So far I have finished 12 crystals of three elements. The table shows their Young's modulus and bulk modulus, all calculated with r2SCAN+D4 in the unnamed plane-wave code.

```
crystal   structure  Young's modulus (GPa)  bulk modulus (GPa)
ZnCdSe2       P-4m2                  35.92                25.7
GaAlSb2      Pmn2_1                  84.68                56.4
CaMg2Sb2      P-3m1                  74.19                44.6
Ga2SeS        P-6m2                  50.91                32.8
Al2SeS        P-6m2                  47.04                31.1
In3AsP2       I-4m2                  83.78                66.5
Rb4Br3Cl      Im-3m                  27.70                18.6
Al3BP4        P-43m                 161.75               104.6
Na3LiH4       Pm-3m                  56.37                26.2
AlGaS3          R3c                 124.77               104.8
Li3SI            R3                  42.71                27.5
Ga3InAs4      P-43m                 104.18                70.3
```

Broadly, a crystal with a higher Young's modulus also has a higher bulk modulus in these results. The trend does not hold for Na3LiH4 and Al2SeS. Although the Young's modulus of Na3LiH4 is higher (56.37 GPa compared with 47.04 GPa), its bulk modulus of 26.2 GPa is lower than the 31.1 GPa of Al2SeS. For the 4 entries that contain aluminium, I get a mean bulk modulus of 74.2 GPa. The other crystals give a mean of 39.0 GPa.